Values of mean nearest-neighbour distance and minimum optical phonon frequency for 13 crystals of the Cu3Au type. They were calculated in CP2K with PBE.

```
crystal  mean nearest-neighbour distance (Å)  min. optical phonon at Γ (cm⁻¹)
TaMo3                                 2.8678                             95.8
InPt3                                 2.8657                             96.7
Al3Ag                                 2.8828                             90.0
AgPt3                                 2.8293                            116.6
NiAu3                                 2.8395                             84.1
TaAl3                                 2.8256                            188.9
PtMo3                                 2.8129                            135.4
NiAg3                                 2.8427                            105.9
Zr3Ag                                 3.1185                            107.7
LuAl3                                 2.9639                            169.8
Ru3Sb                                 2.8050                             40.5
Ag3Ru                                 2.8860                            111.9
Al3Cu                                 2.7782                            137.2
```

The largest mean nearest-neighbour distance is that of Zr3Ag, at 3.1185 Å. The smallest mean nearest-neighbour distance is that of Al3Cu, at 2.7782 Å. Sorting by minimum optical phonon frequency does not put the mean nearest-neighbour distance in any clear order.